Point defects in crystals that contain zinc: substitution energy, distance to the site's neighbours and maximum atomic spin moment

Below are 8 point defects in crystals that contain zinc with their substitution energy, distance to the site's neighbours and maximum atomic spin moment, all calculated with PBEsol using the unnamed code.

| crystal | crystal structure | defect | substitution energy (eV) | mean distance to neighbours (Å) | max. spin moment of an atom (μB) |
|---|---|---|---|---|---|
| ZnO | wurtzite | Co-doped, cell of 48 atoms | 2.0 | 1.95 | 2.413 |
| ZnWO4 | P2/c | Cl-doped, cell of 24 atoms | 3.3 | 2.28 | 0.282 |
| MnZnS2 | P4/mmm | Cu-doped, cell of 32 atoms | 0.3 | 2.50 | 3.877 |
| ZnS | wurtzite | V-doped, cell of 48 atoms | 1.6 | 2.35 | 2.244 |
| Mg3Zn2O5 | R-3m | N-doped, cell of 40 atoms | 5.0 | 2.11 | 0.425 |
| ScZnAlO4 | R3m | Cu-doped, −3% biaxial strain in the (0001) plane, cell of 28 atoms | 2.6 | 1.95 | 0.560 |
| MnZnO3 | R32 | Pr-doped, cell of 40 atoms | −3.4 | 2.21 | 2.256 |
| MgZnGe2O6 | R3 | N-doped, cell of 40 atoms | 4.9 | 1.97 | 0.531 |

As a tendency, the maximum atomic spin moment is smaller where the substitution energy is higher. Co-doped ZnO and V-doped ZnS go against it. Although the substitution energy of Co-doped ZnO (2.0 eV) is higher than that of V-doped ZnS (1.6 eV), its maximum atomic spin moment (2.413 μB) is larger than the 2.244 μB of V-doped ZnS. The largest maximum atomic spin moment belongs to Cu-doped MnZnS2, at 3.877 μB, and the smallest maximum atomic spin moment to Cl-doped ZnWO4, at 0.282 μB.

Each defect is neutral, and its energy is taken for atoms exchanged with the pure elements.